**Crystals that contain phosphorus: density and mean nearest-neighbour distance**

Listed below are 11 crystals that contain phosphorus together with their density and mean nearest-neighbour distance, as obtained from calculations with PBE+D4 in VASP. The mean atomic mass is obtained from the formula of each compound and is therefore not an outcome of the calculations.

```
crystal,structure,density (g/cm³),mean atomic mass (u),mean nearest-neighbour distance (Å)
Al3InP4,P-43m,3.10,39.96,2.39
Al2AsP,R3m,3.09,39.96,2.38
Al2Ga2AsP3,Fmm2,3.61,45.16,2.37
Ga2PN,P3m1,4.93,46.11,2.07
AlIn2P3,P3m1,4.09,58.26,2.45
AlIn3P4,P-43m,4.27,61.92,2.44
Ga3InAs2P2,Fmm2,4.91,66.97,2.41
GaInAsP,I2_12_12_1,5.03,72.61,2.44
In8AsP7,R3,5.34,75.64,2.55
In2AsP,P3m1,5.16,83.88,2.58
In2AsP,P-4m2,5.16,83.88,2.58
```

A similar mean nearest-neighbour distance does not imply a similar mean atomic mass. For Al3InP4 and Ga3InAs2P2, the mean nearest-neighbour distance is 2.39 Å and 2.41 Å, respectively, while the mean atomic mass is 39.96 u and 66.97 u. The mean nearest-neighbour distance and the mean atomic mass show a broad tendency to go together. Crystals with a larger mean nearest-neighbour distance mostly also have a higher mean atomic mass. Against this tendency, Al3InP4 has a larger mean nearest-neighbour distance than Ga2PN (2.39 Å and 2.07 Å) but a lower mean atomic mass (39.96 u and 46.11 u). AlIn2P3 and Ga3InAs2P2 also depart from the tendency. The mean nearest-neighbour distance of AlIn2P3 is larger (2.45 Å compared with 2.41 Å), but its mean atomic mass is lower, at 58.26 u against 66.97 u for Ga3InAs2P2.